The mean nearest-neighbour distance and elastic constant C13 of crystals of three elements

For 10 crystals of three elements, the following table gives the mean nearest-neighbour distance and elastic constant C13. All values were calculated with SevenNet-0, using SevenNet.

| crystal | structure | mean nearest-neighbour distance (Å) | C13 (GPa) |
|---|---|---|---|
| In3TlAs4 | P3m1 | 2.680 | 31.01 |
| AlCuTe2 | P3m1 | 2.579 | 32.10 |
| HfZn3Al3 | R-3m | 2.825 | 53.94 |
| LaCuO2 | P6_3/mmc | 1.974 | 71.18 |
| Al2Cu9Ru | P-3m1 | 2.503 | 83.50 |
| MgCoO2 | P3m1 | 1.991 | 91.93 |
| NbSi6C7 | R3m | 1.904 | 112.50 |
| Co8Si3Ge5 | R3 | 2.341 | 122.27 |
| Fe2Co3Pd3 | R-3m | 2.470 | 133.73 |
| HfSiO4 | I4_1/amd | 1.721 | 138.29 |

The largest mean nearest-neighbour distance in the table belongs to HfZn3Al3, at 2.825 Å, and the smallest to HfSiO4, at 1.721 Å. By and large, the mean nearest-neighbour distance falls as the elastic constant C13 rises in this table, so that a higher elastic constant C13 usually means a smaller mean nearest-neighbour distance. Not every pair fits, however. For Fe2Co3Pd3 and LaCuO2 the elastic constant C13 is 133.73 GPa and 71.18 GPa, and the mean nearest-neighbour distance is 2.470 Å and 1.974 Å, so the higher elastic constant C13 here goes with the larger mean nearest-neighbour distance.